For 9 point defects in crystals that contain aluminium, the defect formation energy, outward shift of the neighbours, maximum shift of a host atom and gap between filled and empty levels were computed at the r2SCAN+D3(BJ) level with the unnamed code. The table gives the results.

```
crystal       crystal structure                                             defect  defect formation energy (eV)  mean outward shift of neighbours (Å)  max. shift of a host atom (Å)  gap between filled and empty levels (eV)
Al3B2AsP4                   R3m          P vacancy (site 3 of 4), cell of 39 atoms                           3.6                                  0.27                           0.27                                      0.00
NaLiAl2Se4               C222_1                       Na vacancy, cell of 31 atoms                           3.5                                 -0.11                           0.40                                      0.00
ScAlGa2O6                    R3                Al-on-Sc antisite, cell of 40 atoms                           1.5                                 -0.13                           0.18                                      4.71
AlB2PN2                      Cm          N vacancy (next to 2 B), cell of 35 atoms                           3.4                                  0.18                           0.60                                      0.00
Sc2AlGaO6                    R3         Sc vacancy (site 1 of 2), cell of 39 atoms                          13.7                                  0.13                           0.26                                      0.30
AlGa7Se5S3                 P3m1   S-on-Se antisite (site 5 of 5), cell of 48 atoms                          -0.3                                 -0.05                           0.05                                      1.57
YAl6GaIn4N12                 P1         N vacancy (site 8 of 12), cell of 23 atoms                           5.3                                  0.05                           0.16                                      0.00
Y3Sc2Al3O12               Ia-3d                 Sc-on-Y antisite, cell of 80 atoms                           1.1                                 -0.07                           0.10                                      4.65
Al2GaN3                  Cmc2_1  Ga-on-Al antisite (site 2 of 2), cell of 48 atoms                           2.0                                  0.05                           0.05                                      3.92
```

The gap between filled and empty levels and the defect formation energy tend to move in opposite directions. Where the gap between filled and empty levels is larger, the defect formation energy is mostly lower. An exception appears between the Sc vacancy in Sc2AlGaO6 (gap between filled and empty levels 0.30 eV, defect formation energy 13.7 eV) and the Na vacancy in NaLiAl2Se4 (gap between filled and empty levels 0.00 eV, defect formation energy 3.5 eV). The gap between filled and empty levels is larger for the Sc vacancy in Sc2AlGaO6, but its defect formation energy is higher. A further exception is the Al-on-Sc antisite in ScAlGa2O6: its gap between filled and empty levels of 4.71 eV is larger than the 1.57 eV of the S-on-Se antisite in AlGa7Se5S3, yet its defect formation energy (1.5 eV) is higher than that of the S-on-Se antisite in AlGa7Se5S3 (-0.3 eV). The mean gap between filled and empty levels is 3.22 eV for the 3 crystals that contain oxygen and 0.92 eV for the remaining ones.